Calculated band gap, density of states near the Fermi level, mean nearest-neighbour distance and work function of films with (11-20) faces

We look at the band gap, density of states near the Fermi level, mean nearest-neighbour distance and work function of 14 films with (11-20) faces. The numbers are calculated, not measured. The method is PBEsol, and the program is VASP.

```json
[
  {"crystal": "TaSi2C3(11-20)", "crystal structure": "P3m1", "film": "7.9 Å", "band gap (eV)": 0.0, "DOS within 0.2 eV of the Fermi level (states/eV per atom)": 0.2, "mean nearest-neighbour distance (Å)": 1.874, "work function (eV)": 4.3},
  {"crystal": "Ag(11-20)", "crystal structure": "hcp", "film": "7.2 Å", "band gap (eV)": 0.0, "DOS within 0.2 eV of the Fermi level (states/eV per atom)": 0.3, "mean nearest-neighbour distance (Å)": 2.769, "work function (eV)": 4.4},
  {"crystal": "AgAu(11-20)", "crystal structure": "R-3m", "film": "8.6 Å", "band gap (eV)": 0.0, "DOS within 0.2 eV of the Fermi level (states/eV per atom)": 0.3, "mean nearest-neighbour distance (Å)": 2.793, "work function (eV)": 4.7},
  {"crystal": "ZrHfCN(11-20)", "crystal structure": "R3m", "film": "4.9 Å", "band gap (eV)": 0.0, "DOS within 0.2 eV of the Fermi level (states/eV per atom)": 0.4, "mean nearest-neighbour distance (Å)": 2.184, "work function (eV)": 3.4},
  {"crystal": "Hf4CN3(11-20)", "crystal structure": "R-3m", "film": "8.0 Å", "band gap (eV)": 0.0, "DOS within 0.2 eV of the Fermi level (states/eV per atom)": 0.5, "mean nearest-neighbour distance (Å)": 2.164, "work function (eV)": 3.4},
  {"crystal": "SnC(11-20)", "crystal structure": "R-3m", "film": "3.5 Å", "band gap (eV)": 0.0, "DOS within 0.2 eV of the Fermi level (states/eV per atom)": 0.5, "mean nearest-neighbour distance (Å)": 1.779, "work function (eV)": 3.7},
  {"crystal": "CoNi2Si6(11-20)", "crystal structure": "P-3m1", "film": "5.7 Å", "band gap (eV)": 0.0, "DOS within 0.2 eV of the Fermi level (states/eV per atom)": 0.5, "mean nearest-neighbour distance (Å)": 2.298, "work function (eV)": 5.0},
  {"crystal": "MnPdTe2(11-20)", "crystal structure": "P-3m1", "film": "4.1 Å", "band gap (eV)": 0.0, "DOS within 0.2 eV of the Fermi level (states/eV per atom)": 0.6, "mean nearest-neighbour distance (Å)": 2.628, "work function (eV)": 4.6},
  {"crystal": "HfSn(11-20)", "crystal structure": "R-3m", "film": "9.6 Å", "band gap (eV)": 0.0, "DOS within 0.2 eV of the Fermi level (states/eV per atom)": 0.8, "mean nearest-neighbour distance (Å)": 2.957, "work function (eV)": 3.6},
  {"crystal": "HfMoN2(11-20)", "crystal structure": "P-6m2", "film": "6.0 Å", "band gap (eV)": 0.0, "DOS within 0.2 eV of the Fermi level (states/eV per atom)": 0.9, "mean nearest-neighbour distance (Å)": 2.063, "work function (eV)": 4.0},
  {"crystal": "TiAl2Co(11-20)", "crystal structure": "R3m", "film": "7.1 Å", "band gap (eV)": 0.0, "DOS within 0.2 eV of the Fermi level (states/eV per atom)": 0.9, "mean nearest-neighbour distance (Å)": 2.410, "work function (eV)": 3.9},
  {"crystal": "AuPt(11-20)", "crystal structure": "R-3m", "film": "7.0 Å", "band gap (eV)": 0.0, "DOS within 0.2 eV of the Fermi level (states/eV per atom)": 0.9, "mean nearest-neighbour distance (Å)": 2.692, "work function (eV)": 5.1},
  {"crystal": "CuIr(11-20)", "crystal structure": "WC type", "film": "6.6 Å", "band gap (eV)": 0.0, "DOS within 0.2 eV of the Fermi level (states/eV per atom)": 1.3, "mean nearest-neighbour distance (Å)": 2.533, "work function (eV)": 4.8},
  {"crystal": "NaPrS2(11-20)", "crystal structure": "R-3m", "film": "8.1 Å", "band gap (eV)": 0.0, "DOS within 0.2 eV of the Fermi level (states/eV per atom)": 1.6, "mean nearest-neighbour distance (Å)": 2.713, "work function (eV)": 3.4}
]
```

The work function and the mean nearest-neighbour distance show no clear relation in this table. The range of the mean nearest-neighbour distance runs from 1.779 Å for SnC(11-20) to 2.957 Å for HfSn(11-20).